### Calculated gap between filled and empty levels and maximum atomic spin moment of point defects in crystals that contain oxygen

This page collects calculated gap between filled and empty levels and maximum atomic spin moment for 7 point defects in crystals that contain oxygen. The calculations used MS-PBEl as implemented in VASP 6.6.1. The geometries used here were relaxed with r2SCAN in a separate step.

| crystal | crystal structure | defect | gap between filled and empty levels (eV) | max. spin moment of an atom (μB) |
|---|---|---|---|---|
| BiFeO3 | R3c | Te-doped, cell of 40 atoms | 0.00 | 3.928 |
| KNbO3 | Amm2 | N-doped, cell of 40 atoms | 0.84 | 0.521 |
| Ca2VO3 | C2/m | Ca vacancy, cell of 47 atoms | 0.02 | 2.459 |
| MgVO2 | C2/m | Y-doped, cell of 32 atoms | 0.00 | 2.513 |
| BeO | P4_2/mnm | H-doped, cell of 64 atoms | 1.92 | 0.156 |
| SrMoO4 | I4_1/a | Ti-doped, cell of 24 atoms | 0.62 | 0.619 |
| Sn2O3 | – | Bi-doped, sheet, cell of 30 atoms | 0.17 | 0.196 |

Sorting by maximum atomic spin moment roughly reverses the order by gap between filled and empty levels: a larger maximum atomic spin moment mostly goes with a smaller gap between filled and empty levels. An exception appears with N-doped KNbO3, whose maximum atomic spin moment of 0.521 μB exceeds that of Bi-doped Sn2O3 (0.196 μB). Its gap between filled and empty levels, 0.84 eV, is nevertheless larger than that of Bi-doped Sn2O3, 0.17 eV.